### Minimum direct gaps for a set of crystals that contain indium

This table covers 9 crystals that contain indium. The columns give minimum direct gaps, calculated with r2SCAN using VASP. Structure relaxation was done separately, with PBEsol. No calculation was needed for the mean atomic mass. The formula gives it.

```
crystal,structure,mean atomic mass (u),minimum direct gap (eV)
CrIn2O6,P-31m,41.96,0.777
Sc2InN3,P-3m1,41.13,2.528
Lu2InN3,I4/mmm,84.46,1.333
Ga2In2SbAs3,Pm,89.45,0.173
InPb2SbO6,P4/mmm,74.70,1.978
SrInAs,P3m1,92.45,0.730
Al3In2As5,R3m,68.52,1.101
Ga4InSb3As2,I-4m2,90.88,0.150
InAuO2,P6_3/mmc,85.95,1.364
```

Sc2InN3 has the largest minimum direct gap in the table, at 2.528 eV. Ga4InSb3As2 has the smallest, at 0.150 eV. On the whole, the minimum direct gap drops as the mean atomic mass rises. The tendency does not hold for InAuO2 and CrIn2O6. InAuO2 has a higher mean atomic mass (85.95 u vs. 41.96 u). Its minimum direct gap is nonetheless larger (1.364 eV vs. 0.777 eV).